Mean nearest-neighbour distance, density and minimum direct gap of crystals of three elements

This entry covers 14 crystals of three elements. Their mean nearest-neighbour distance, density and minimum direct gap come from LDA calculations run in VASP.

```
crystal	structure	mean nearest-neighbour distance (Å)	density (g/cm³)	minimum direct gap (eV)
GaAl3N4	P-43m	1.8897	4.09	3.4
LiTaO3	R3c	1.9323	7.67	3.8
ScAlN2	R3m	1.9347	3.43	3.1
MgZn3O4	P3m1	1.9504	5.16	1.2
Mg5CdO6	Cm	1.9652	3.74	2.0
Al2CS	R3m	2.0214	2.70	1.7
Sc3InO6	Cm	2.0261	4.81	3.7
NaBrF	I4/mmm	2.2503	3.80	0.9
LaYO3	Cm	2.2558	6.25	3.6
GaAlP2	R3m	2.3444	3.31	1.8
AlInP2	P3m1	2.3980	3.78	1.6
NaLaO2	R-3m	2.4468	5.27	4.4
K2Sn2Se5	C2/c	2.6988	4.65	1.0
Ge2As2Te5	P-3m1	2.8703	6.59	0.2
```

The minimum direct gap and the density vary largely independently of each other across the table. Averaged over the 5 crystals that contain aluminium, the density is 3.46 g/cm³. For the rest it is 5.33 g/cm³. The highest density belongs to LiTaO3, and the lowest to Al2CS.